I ran PW91 calculations in VASP for 10 crystals that contain oxygen. The table gives their maximum atomic spin moments. Before these calculations, the structures were relaxed with PBEsol. The mean atomic mass is not a result of the calculations. It follows from the formula.

```
crystal           structure  mean atomic mass (u)  max. spin moment of an atom (μB)
SrVO3      cubic perovskite                  37.3                             0.000
TiTaO4               I4_1md                  48.8                             0.520
Ti3VO8                 C2/m                  26.9                             0.814
TiVO4                 I-4m2                  27.1                             0.880
Li8VO6                  R-3                  13.5                             0.939
NaSr3IrO6              R-3c                  52.2                             1.060
KLaFeBiO6             F-43m                  53.9                             2.382
FeRh2O4              spinel                  46.5                             3.313
MnRh2O4              spinel                  46.4                             4.147
TiMnO3                  R-3                  30.2                             4.213
```

There is no clear link between mean atomic mass and maximum atomic spin moment among these crystals. The 4 crystals that contain vanadium have a mean maximum atomic spin moment of 0.658 μB. The others average 2.606 μB. The maximum atomic spin moment ranges from 0.000 μB for SrVO3 to 4.213 μB for TiMnO3.